# Table of band gaps for crystals that contain tin

Listed are 6 crystals that contain tin with their band gaps, as calculated by PBE+D3(BJ) in ABINIT. Structures relaxed previously with PBE were used for these calculations. Mean atomic masses were determined from the formulae and are not outputs of the calculations.

```
crystal,structure,band gap (eV),mean atomic mass (u)
Cs2SnCl6,Fm-3m,2.6,66.4
SnO2,P3_221,1.9,50.2
MgCdSn2O6,R3,1.6,47.0
ZnCdSn2O6,R3,1.1,51.1
Si5SnC6,P3m1,0.9,27.6
Na2SrSnO4,P-6m2,0.4,39.5
```

A general tendency is seen: as the mean atomic mass becomes higher, the band gap mostly becomes larger too. An exception is seen for ZnCdSn2O6 and SnO2: ZnCdSn2O6 has the higher mean atomic mass of the two (51.1 u against 50.2 u), yet its band gap is smaller (1.1 eV against 1.9 eV). At the ends of the range of the band gap stand Cs2SnCl6 (2.6 eV) and Na2SrSnO4 (0.4 eV). Some of the crystals considered exist only on paper. Calculations of this kind do not settle whether all of them can be made.